# Calculated effective hole mass and Young's modulus for crystals of space group C2/m

This log entry collects the effective hole mass and Young's modulus of 12 crystals of space group C2/m, calculated at the PBEsol level in the unnamed plane-wave code.

```
crystal     hole mass (mₑ)  Young's modulus (GPa)
MgTiO3               2.151                  177.8
Na2Al3AgO6           1.064                  182.0
LuYO3                0.894                  136.1
YAlN2                0.518                  233.8
Ca3Zr2HfN6           0.390                  322.1
YGaO3                2.439                  145.3
Y2Si2Se7             0.414                   44.6
Cs3La2LuS6           0.683                   59.2
Y2Sc2InN5            0.549                  291.4
Sc3Al2N5             0.419                  386.0
In2IBr               0.228                   25.5
Sc6InN7              0.457                  359.2
```

No clear relation between effective hole mass and Young's modulus shows up in this table. At the top of the range sits Sc3Al2N5, with a Young's modulus of 386.0 GPa. In2IBr is at the bottom with 25.5 GPa. Similar effective hole mass does not mean similar Young's modulus here. Y2Si2Se7 (0.414 mₑ) and Sc3Al2N5 (0.419 mₑ) reach 44.6 GPa and 386.0 GPa respectively. Averaged over the 5 crystals that contain nitrogen, the Young's modulus is 318.5 GPa. The remaining crystals average 110.1 GPa.